# Crystals that contain boron: calculated band gaps

The values in the table below are the band gaps of 11 crystals that contain boron, calculated with G0W0@PBE using VASP. The crystal structures themselves had been relaxed beforehand with PBEsol. Unlike the other columns, the mean atomic mass was not calculated but simply taken from the formula.

```
crystal	mean atomic mass (u)	band gap (eV)
AlB3N4 (P3m1)	14	5.0
B3PN2 (I-4m2)	15	2.2
B4AsN3 (P-43m)	20	1.7
B3AsN2 (I-4m2)	23	1.6
Sc2BN3 (Immm)	24	1.1
MnB2 (P6/mmm)	26	0.0
B2AsN (Cm)	28	2.8
CaSnB2O6 (R-3)	28	6.3
Ga2BP3 (P3m1)	41	1.5
Sr2BIN2 (R-3m)	57	3.8
GaBAs2 (P-4m2)	58	0.9
```

No crystal in the table has a band gap above that of CaSnB2O6, which is 6.3 eV, or below that of MnB2, which is 0.0 eV. Sorting the table by band gap does not bring the mean atomic mass into any recognisable order.